The following table reports calculated mean nearest-neighbour distance and density of states near the Fermi level for 15 crystals that contain indium. The calculations were made with PBEsol, and GPAW was used throughout.

```
crystal     structure  mean nearest-neighbour distance (Å)  DOS within 0.2 eV of the Fermi level (states/eV per atom)
AlIn        CsCl type                                3.026                                                       0.45
InHgPt           P3m1                                2.726                                                       0.39
InBSb2           P3m1                                2.419                                                       0.26
Sr5AlIn4       P4/mmm                                3.433                                                       0.55
LuYGa2In4        Pmm2                                3.080                                                       0.40
InAg             P3m1                                2.892                                                       0.32
In3Cd5           P3m1                                3.097                                                       0.40
ZrTiInC         P-6m2                                2.402                                                       0.29
InCu5           P-6m2                                2.544                                                       0.27
ZnIn2Pd          Pmm2                                2.755                                                       0.30
InB3As2N2        P3m1                                1.783                                                       0.06
InPd2Ge          C222                                2.604                                                       0.49
GaIn2SbAs4        I-4                                2.569                                                       0.28
LaInN2         P4/mmm                                2.463                                                       0.34
InAuSb2         P-4m2                                2.691                                                       0.49
```

Crystals with a higher density of states near the Fermi level tend, on the whole, to have a larger mean nearest-neighbour distance as well. Compare InPd2Ge and InAg: the density of states near the Fermi level is higher for InPd2Ge (0.49 states/eV per atom against 0.32 states/eV per atom), whereas the mean nearest-neighbour distance of InPd2Ge is smaller (2.604 Å against 2.892 Å). This does not follow the tendency. At the upper end of the range in mean nearest-neighbour distance stands Sr5AlIn4, with 3.433 Å. At the lower end stands InB3As2N2, with 1.783 Å.